# A comparison of maximum shift of a host atom and gap between filled and empty levels across fluorine vacancies in crystals that contain fluorine

For this report I calculated the maximum shift of a host atom and gap between filled and empty levels of 17 fluorine vacancies in crystals that contain fluorine, using PBEsol in GPAW, and the results are gathered in the table below.

| crystal | crystal structure | defect | max. shift of a host atom (Å) | gap between filled and empty levels (eV) |
|---|---|---|---|---|
| RbKAl2F8 | Cmmm | F vacancy (site 3 of 3), cell of 23 atoms | 0.106 | 0.8 |
| Sr3CaHF7 | Amm2 | F vacancy (site 2 of 5), cell of 23 atoms | 0.052 | 0.9 |
| Mn3NiF8 | P2/m | F vacancy (site 3 of 4), cell of 23 atoms | 0.256 | 0.1 |
| MnNiF4 | Cmmm | F vacancy (next to 2 Mn and 1 Ni), cell of 23 atoms | 0.323 | 0.2 |
| Cs2MnF6 | Fm-3m | F vacancy, cell of 35 atoms | 0.232 | 1.0 |
| LuYF6 | Fm-3m | F vacancy, cell of 31 atoms | 0.039 | 0.6 |
| AlF3 | Cmcm | F vacancy (site 1 of 4), cell of 23 atoms | 0.128 | 1.2 |
| FeF2 | P4_2/mnm | F vacancy, cell of 23 atoms | 0.137 | 0.0 |
| SrF2 | fluorite | F vacancy, cell of 23 atoms | 0.021 | 0.5 |
| K2Na3F5 | R-3m | F vacancy (site 2 of 3), cell of 29 atoms | 0.120 | 0.0 |
| Cs2PtF6 | Fm-3m | F vacancy, cell of 35 atoms | 0.159 | 1.0 |
| K2GeF6 | P-3m1 | F vacancy, cell of 26 atoms | 0.202 | 0.8 |
| SrBiS2F | – | F vacancy, sheet, cell of 19 atoms | 0.450 | 0.0 |
| CoF2 | P4_2/mnm | F vacancy, cell of 23 atoms | 0.143 | 0.1 |
| K3SiF7 | P4/mbm | F vacancy (3-fold site), cell of 43 atoms | 0.131 | 1.5 |
| NaBF4 | Cmcm | F vacancy (site 2 of 2), cell of 35 atoms | 0.081 | 1.7 |
| GaF3 | R-3c | F vacancy, cell of 31 atoms | 0.077 | 0.0 |

I could not find a clear connection between the maximum shift of a host atom and the gap between filled and empty levels in these results.